# Computed density of states near the Fermi level, formation energy and Fermi velocity across crystals that contain ruthenium

For 16 crystals that contain ruthenium, the table gives density of states near the Fermi level, formation energy and Fermi velocity. The values come from PBEsol calculations that I run in GPAW 26.7.0. The column with the mean atomic mass needs no calculation beyond the formula.

```
crystal   structure  DOS within 0.2 eV of the Fermi level (states/eV per atom)  formation energy (eV/atom)  mean atomic mass (u)  mean Fermi velocity (×10⁵ m/s)
AlGaNiRu       P4mm                                                       0.35                     −0.5424                 64.12                            5.26
TiTaAlRu       Pmmm                                                       0.87                     −0.3510                 89.22                            3.80
ZnRu2Si      P4/mmm                                                       0.88                     −0.3675                 73.90                            3.89
CuRu2      fluorite                                                       1.44                      1.0852                 88.56                            3.56
TiAlRu2      P4/mmm                                                       0.63                     −0.7181                 69.25                            3.85
TiAgRu2       I-4m2                                                       1.01                      0.0572                 89.47                            2.58
TiTaPtRu       Pmmm                                                       0.98                     −0.5620                131.24                            4.33
CoNiCuRu      I-4m2                                                       1.39                      0.2109                 70.56                            2.08
RuSi           R-3m                                                       0.53                     −0.4454                 64.58                            6.28
CoRu3          Pmm2                                                       1.03                      0.0692                 90.54                            3.81
CoNiRu         I4mm                                                       1.43                      0.1367                 72.90                            2.98
PtRuW2         Pmm2                                                       0.76                     −0.1194                165.96                            4.26
RhRu           Cmmm                                                       1.71                      0.4164                101.99                            3.96
IrRu         P4/mmm                                                       0.89                     −0.0294                146.64                            7.00
CoRu3          Imm2                                                       1.06                      0.0869                 90.54                            3.87
InCuAgRu       Pmmm                                                       0.74                      0.1502                 96.83                            3.36
```

TiAlRu2 has the lowest formation energy, −0.7181 eV/atom, and CuRu2 the highest, 1.0852 eV/atom. I see a tendency for the density of states near the Fermi level to be higher in crystals whose formation energy is higher. Against this tendency, InCuAgRu has a higher formation energy than TiTaPtRu (0.1502 eV/atom against −0.5620 eV/atom) and yet a lower density of states near the Fermi level (0.74 states/eV per atom against 0.98 states/eV per atom).